The table below lists the maximum atomic spin moment and defect formation energy of 6 silicon vacancies in crystals that contain tin. I calculated all values with PBEsol in GPAW.

| crystal | crystal structure | defect | max. spin moment of an atom (μB) | defect formation energy (eV) |
|---|---|---|---|---|
| Si3SnO8 | C2 | Si vacancy (site 2 of 2), cell of 23 atoms | 0.558 | 15.7 |
| SnSiO4 | Cmmm | Si vacancy, +2% biaxial strain in the (001) plane, cell of 23 atoms | 0.359 | 13.5 |
| Si4SnC5 | Cm | Si vacancy (site 3 of 4), cell of 29 atoms | 0.191 | 7.9 |
| SiSn3C4 | P-43m | Si vacancy, cell of 31 atoms | 0.140 | 8.3 |
| Si5Ge4Sn3 | P3m1 | Si vacancy (site 4 of 5), cell of 35 atoms | 0.003 | 2.8 |
| SiSn | P3m1 | Si vacancy (site 2 of 3), cell of 23 atoms | 0.000 | 1.4 |

No crystal in the table has a defect formation energy above that of the Si vacancy in Si3SnO8 (15.7 eV) or below that of the Si vacancy in SiSn (1.4 eV). As a rule, where the maximum atomic spin moment is larger, the defect formation energy is higher too. Not every pair fits. The defect formation energy of the Si vacancy in Si4SnC5 is lower than that of the Si vacancy in SiSn3C4 (7.9 eV against 8.3 eV), although the maximum atomic spin moment of the Si vacancy in Si4SnC5 is larger (0.191 μB against 0.140 μB).

I treat the defects as neutral and take the pure elements as the source and sink for exchanged atoms.